For 9 crystals that contain copper, the density and mean nearest-neighbour distance were calculated with PET-MAD-S 1.6 in UPET 0.3.1. The results are listed in the table below.

```
crystal             density (g/cm³)  mean nearest-neighbour distance (Å)
ZnCu2SnSe3S (P1)                5.4                                2.365
ZnCu (CsCl type)                8.6                                2.527
Cu3AsSe4 (I-42m)                5.6                                2.392
CdCu2SnSe4 (I-4)                5.7                                2.467
Cu2SnTe3 (Imm2)                 6.1                                2.612
ZnCdCu4Ge2Te8 (C2)              5.9                                2.594
AlInCu2Se4 (P-3m1)              5.0                                2.344
CuRh (Cmmm)                    10.7                                2.567
In2CuAuS4 (I-4)                 5.7                                2.379
```

No crystal in the table exceeds the mean nearest-neighbour distance of Cu2SnTe3, which is 2.612 Å, and none falls below that of AlInCu2Se4, which is 2.344 Å. In most of the table, where the density is higher, the mean nearest-neighbour distance is larger as well. Compare ZnCu (density 8.6 g/cm³, mean nearest-neighbour distance 2.527 Å) with ZnCdCu4Ge2Te8 (density 5.9 g/cm³, mean nearest-neighbour distance 2.594 Å). The density is higher for ZnCu, but the mean nearest-neighbour distance is smaller, contrary to the tendency.

Such calculations leave open whether all these crystals can be made. Several of them exist only on paper.